For 10 crystals of space group P-4m2 that contain carbon, maximum zone-centre phonon frequency without LO shift, formation energy and lattice parameter a were calculated with PBE in CP2K. The table sums up what came out.

```
crystal  max. phonon at Γ, no LO shift (cm⁻¹)  formation energy (eV/atom)  a (Å)
GeSiC2                                  761.5                        0.11   3.18
HfSiC2                                  747.5                       -0.05   3.30
ZrSiC2                                  711.0                        0.04   3.32
WSiC2                                   707.0                        0.42   3.15
MoSiC2                                  695.9                        0.39   3.14
NbSiC2                                  689.8                        0.22   3.21
Si3C                                    615.5                        0.22   3.44
Ge3C                                    529.5                        0.55   3.66
Pb3C                                    443.5                        0.87   3.70
GePb2C                                  409.5                        1.03   4.11
```

GeSiC2 comes out on top for maximum zone-centre phonon frequency without LO shift with 761.5 cm⁻¹, while GePb2C sits at the bottom with 409.5 cm⁻¹. Sorting by formation energy mostly sorts by maximum zone-centre phonon frequency without LO shift in reverse: crystals with a higher formation energy generally show a lower maximum zone-centre phonon frequency without LO shift. WSiC2 and Si3C are a case where it does not hold. WSiC2 has 0.42 eV/atom for formation energy and Si3C has 0.22 eV/atom, yet the maximum zone-centre phonon frequency without LO shift of WSiC2 is higher, at 707.0 cm⁻¹ against 615.5 cm⁻¹.